Calculated mean nearest-neighbour distance, formation energy, elastic constant C12 and Debye temperature of crystals that contain iridium

We calculate the mean nearest-neighbour distance, formation energy, elastic constant C12 and Debye temperature of 14 crystals that contain iridium with MACE-MPA-0 in MACE 0.3.16, and the table below gives the results.

```
crystal,structure,mean nearest-neighbour distance (Å),formation energy (eV/atom),C12 (GPa),elastic Debye temperature (K)
IrMoSi,half-Heusler,2.54,-0.289,224.53,361
PtIrMo6,Pm-3,2.55,-0.119,221.34,322
NiCuIr2,I4/mmm,2.62,0.152,215.46,347
IrO2,Pa-3,2.03,-0.854,190.13,482
Ni2Ir3RuSi3,P3m1,2.38,-0.185,186.71,251
Fe2NiIr,P3m1,2.58,0.068,186.44,326
Co2RhIr,R-3m,2.62,0.071,183.35,455
TiTaIr2,P4/mmm,2.70,-0.722,171.47,319
Ir2RuSi6,P-3m1,2.46,-0.438,168.41,180
NiCu3Ir2,P-3m1,2.57,0.067,168.14,349
Hg2Ir2O7,Fd-3m,2.05,-0.761,127.16,356
Fe5Rh4Ir,P4/m,2.61,-0.023,126.84,323
Co4Ir,I4/mmm,2.50,0.063,96.42,456
Mn6PdIr,P-6m2,2.55,-0.076,21.97,384
```

No clear tendency connects Debye temperature and mean nearest-neighbour distance in the table. The mean Debye temperature comes to 264 K for the 3 crystals that contain silicon and to 374 K for the others.